Using GPAW at the PBEsol level, the surface energy and maximum atomic spin moment were worked out for 10 films with (111) faces, as the table shows.

| crystal | crystal structure | film | surface energy (J/m²) | max. spin moment of an atom (μB) |
|---|---|---|---|---|
| AlNi3(111) | Cu3Au type | 8.1 Å | 2.196 | 0.290 |
| Ni3Pt(111) | Cu3Au type | 6.2 Å | 2.134 | 0.817 |
| TiAg3(111) | Cu3Au type | 9.4 Å | 1.087 | 1.182 |
| Co(111) | fcc | 22.0 Å | 2.530 | 1.751 |
| FeCo3(111) | Cu3Au type | 4.0 Å | 2.558 | 2.637 |
| Fe3Ni(111) | Cu3Au type | 4.1 Å | 2.520 | 2.662 |
| Fe(111) | bcc | 14.6 Å | 3.212 | 2.692 |
| FeNi3(111) | Cu3Au type | 4.0 Å | 2.358 | 2.817 |
| FePt3(111) | Cu3Au type | 8.9 Å | 1.890 | 3.156 |
| CrAu3(111) | Cu3Au type | 7.0 Å | 1.092 | 3.530 |

The surface energy ranged from 1.087 J/m² for TiAg3(111) to 3.212 J/m² for Fe(111). Knowing the maximum atomic spin moment of a crystal here said little about its surface energy.